# Calculated elastic constant C44 and volume per atom of crystals of space group P4/mmm that contain palladium

For 8 crystals of space group P4/mmm that contain palladium, the elastic constant C44 and volume per atom were calculated with PET-OMat-S, using UPET 0.3.1, and the results are collected in the following table.

```
crystal  C44 (GPa)  volume per atom (Å³)
Ni6PdPt        113                12.056
FeNi2Pd        118                12.294
V2FePd          78                12.997
Zn2NiPd         84                13.242
CoPdSi4         48                14.345
HfAlPd6         93                15.506
ZrPdSi2         44                15.851
Pd4SiGe         46                16.307
```

A tendency can be seen in the table: where the elastic constant C44 is higher, the volume per atom is usually smaller. The trend does not hold for HfAlPd6 and V2FePd: although HfAlPd6 has the higher elastic constant C44 of the two (93 GPa against 78 GPa), its volume per atom of 15.506 Å³ is larger than the 12.997 Å³ of V2FePd. The volume per atom ranges from 12.056 Å³ for Ni6PdPt to 16.307 Å³ for Pd4SiGe.